Mean nearest-neighbour distance and band gap of sheets that contain tellurium: calculated values

I ran PBEsol calculations in SIESTA for 9 sheets that contain tellurium, and the table gives their mean nearest-neighbour distance and band gap.

| crystal | mean nearest-neighbour distance (Å) | band gap (eV) |
|---|---|---|
| SrHfTe6 | 3.0699 | 0.0 |
| Bi4Te5S | 3.0029 | 1.0 |
| WMoTe3Se | 2.6440 | 1.1 |
| NbAlTe2Se2 | 2.6345 | 0.0 |
| TaAlTe2Se2 | 2.6296 | 0.0 |
| TaMoTeSe3 | 2.5965 | 0.0 |
| NbWTe3S | 2.5952 | 0.0 |
| VAlTe2Se2 | 2.5656 | 0.0 |
| WMo2TeSeS4 | 2.4445 | 1.7 |

In this set, SrHfTe6 has the largest mean nearest-neighbour distance and WMo2TeSeS4 the smallest mean nearest-neighbour distance, with values of 3.0699 Å and 2.4445 Å. Across the table, the band gap and the mean nearest-neighbour distance vary without a clear pattern between them.